For 9 crystals with the zinc-blende structure, the lattice parameter a, density of states near the Fermi level and Fermi velocity were calculated at the r2SCAN level using VASP 6.6.1. The results are collected in the following table. The mean atomic mass follows from the formula alone and is not computed.

| crystal | a (Å) | DOS within 0.2 eV of the Fermi level (states/eV per atom) | mean Fermi velocity (×10⁵ m/s) | mean atomic mass (u) |
|---|---|---|---|---|
| InS | 6.249 | 0.57 | 4.716 | 73 |
| HfN | 4.882 | 0.30 | 7.850 | 96 |
| RuN | 4.540 | 0.55 | 4.948 | 58 |
| NbS | 5.480 | 1.19 | 4.065 | 62 |
| NiSb | 5.652 | 0.79 | 7.206 | 90 |
| SnSb | 6.834 | 0.99 | 4.610 | 120 |
| NiSe | 5.283 | 0.97 | 5.500 | 69 |
| TiSb | 6.242 | 1.24 | 2.362 | 85 |
| YS | 6.111 | 0.50 | 5.759 | 60 |

A higher Fermi velocity mostly goes with a lower density of states near the Fermi level in this table. An exception: NiSb has a higher Fermi velocity than RuN (7.206 ×10⁵ m/s and 4.948 ×10⁵ m/s), but the density of states near the Fermi level of NiSb, 0.79 states/eV per atom, is higher than that of RuN, 0.55 states/eV per atom. Reading down the Fermi velocity column, the highest value is that of HfN, 7.850 ×10⁵ m/s, and the lowest value is that of TiSb, 2.362 ×10⁵ m/s.